This table collects calculated density and lattice parameter a for 12 crystals of space group I-4m2. The calculations used PBEsol+D3(BJ) and were carried out in GPAW 26.7.0. Mean atomic masses are taken from the chemical formulas, not from the calculations.

| crystal | density (g/cm³) | mean atomic mass (u) | a (Å) |
|---|---|---|---|
| Al2GaAs3 | 4.3 | 58.08 | 3.99 |
| Al2InAsP2 | 3.8 | 50.94 | 3.98 |
| Al2BAsP2 | 3.2 | 33.61 | 3.61 |
| Al2InAs2P | 4.2 | 58.27 | 4.03 |
| Al3Sb2As | 4.2 | 66.56 | 4.21 |
| Mg2HgTe2Se | 5.4 | 97.23 | 4.46 |
| Al3AsP2 | 2.9 | 36.30 | 3.89 |
| AlGa2As2P | 4.4 | 57.87 | 3.94 |
| AlGa2As2N | 5.0 | 55.05 | 3.73 |
| Cd2HgTe2Se | 6.8 | 126.60 | 4.46 |
| Al2GaP3 | 3.0 | 36.10 | 3.85 |
| Al2GaAsP2 | 3.5 | 43.43 | 3.89 |

There is a positive tendency: where the mean atomic mass is higher, the lattice parameter a is usually larger. The tendency does not hold for AlGa2As2N and Al3AsP2. Although AlGa2As2N has a higher mean atomic mass (55.05 u against 36.30 u), its lattice parameter a is smaller (3.73 Å against 3.89 Å). Averaged over the 9 crystals that contain arsenic, the lattice parameter a is 3.92 Å. For the rest of the table the mean is 4.26 Å.